Here we have 15 films with (100) faces. For each one the table gives the surface energy and work function. These are calculated values, from PBEsol runs in VASP.

```json
[
  {"crystal": "Al2Ga3Sb4P(100)", "crystal structure": "Imm2", "film": "6.4 Å", "surface energy (J/m²)": 0.655, "work function (eV)": 4.669},
  {"crystal": "ZrCuSn2(100)", "crystal structure": "P4/nmm", "film": "4.1 Å", "surface energy (J/m²)": 1.087, "work function (eV)": 4.278},
  {"crystal": "MnFeGe4(100)", "crystal structure": "I422", "film": "11.7 Å", "surface energy (J/m²)": 1.711, "work function (eV)": 4.631},
  {"crystal": "TaGa3(100)", "crystal structure": "I4/mmm", "film": "3.8 Å", "surface energy (J/m²)": 1.780, "work function (eV)": 4.023},
  {"crystal": "NiPtSi2(100)", "crystal structure": "Pmn2_1", "film": "5.3 Å", "surface energy (J/m²)": 1.847, "work function (eV)": 4.764},
  {"crystal": "HfSiSe(100)", "crystal structure": "P4/nmm", "film": "5.4 Å", "surface energy (J/m²)": 1.861, "work function (eV)": 4.497},
  {"crystal": "YNi2Si2(100)", "crystal structure": "I4/mmm", "film": "5.9 Å", "surface energy (J/m²)": 2.022, "work function (eV)": 4.192},
  {"crystal": "Ni2Cu5(100)", "crystal structure": "C2/m", "film": "12.3 Å", "surface energy (J/m²)": 2.054, "work function (eV)": 4.683},
  {"crystal": "Ni3Cu4(100)", "crystal structure": "C2/m", "film": "8.2 Å", "surface energy (J/m²)": 2.107, "work function (eV)": 4.776},
  {"crystal": "CoPtSi2(100)", "crystal structure": "Pmn2_1", "film": "5.1 Å", "surface energy (J/m²)": 2.122, "work function (eV)": 4.874},
  {"crystal": "CeCo2Si2(100)", "crystal structure": "I4/mmm", "film": "5.8 Å", "surface energy (J/m²)": 2.168, "work function (eV)": 4.018},
  {"crystal": "Zr2N(100)", "crystal structure": "rutile", "film": "10.7 Å", "surface energy (J/m²)": 2.603, "work function (eV)": 3.360},
  {"crystal": "ZrTi4N5(100)", "crystal structure": "C2/m", "film": "13.1 Å", "surface energy (J/m²)": 2.847, "work function (eV)": 3.821},
  {"crystal": "CoWSi(100)", "crystal structure": "Pnma", "film": "12.0 Å", "surface energy (J/m²)": 3.553, "work function (eV)": 4.894},
  {"crystal": "WMo(100)", "crystal structure": "Cmmm", "film": "4.7 Å", "surface energy (J/m²)": 4.132, "work function (eV)": 4.211}
]
```

Look at the surface energy and work function columns side by side. No clear trend appears in this set.